The table gives density of states near the Fermi level, product of resistivity and mean free path and Drude plasma energy for 11 crystals of two elements, calculated with LDA in VASP 6.6.1. Crystal structures were relaxed with PBEsol before these calculations. Mean atomic mass is not a calculated result. It follows from the formula.

\begin{tabular}{lrrrrr}
\hline
crystal & structure & DOS within 0.2 eV of the Fermi level (states/eV per atom) & resistivity × mean free path (×10⁻¹⁶ Ω m²) & Drude plasma energy (eV) & mean atomic mass (u) \\
\hline
TiRu & CsCl type & 0.265 & 13.8 & 5.087 & 74 \\
MoP & WC type & 0.387 & 11.0 & 5.553 & 63 \\
NiCu & P4/mmm & 1.440 & 6.6 & 5.890 & 61 \\
Cu2Ru & Immm & 1.028 & 5.8 & 6.346 & 76 \\
CuRu & WC type & 1.225 & 4.6 & 7.345 & 82 \\
RuMo & WC type & 0.894 & 5.8 & 7.375 & 99 \\
CuIr & P4/mmm & 1.491 & 4.4 & 7.536 & 128 \\
CuMo & P4/mmm & 0.679 & 6.0 & 7.662 & 80 \\
CuAu & P4/mmm & 0.302 & 8.2 & 8.279 & 130 \\
Cu2Ag & Immm & 0.273 & 7.6 & 8.647 & 78 \\
TaB2 & P6/mmm & 0.315 & 5.7 & 9.186 & 68 \\
\hline
\end{tabular}

The smallest product of resistivity and mean free path is that of CuIr, 4.4 ×10⁻¹⁶ Ω m². The largest is that of TiRu, 13.8 ×10⁻¹⁶ Ω m². As a rule, though with exceptions, a crystal with a higher density of states near the Fermi level here has a smaller product of resistivity and mean free path. NiCu goes against this. Its density of states near the Fermi level is higher than that of TaB2 (1.440 states/eV per atom against 0.315 states/eV per atom), yet its product of resistivity and mean free path is larger (6.6 ×10⁻¹⁶ Ω m² against 5.7 ×10⁻¹⁶ Ω m²). Likewise for MoP and Cu2Ag. The density of states near the Fermi level of MoP is higher (0.387 states/eV per atom against 0.273 states/eV per atom), but its product of resistivity and mean free path is larger (11.0 ×10⁻¹⁶ Ω m² against 7.6 ×10⁻¹⁶ Ω m²). Among the crystals, the 7 that contain copper average 6.2 ×10⁻¹⁶ Ω m² in product of resistivity and mean free path. The others average 9.1 ×10⁻¹⁶ Ω m².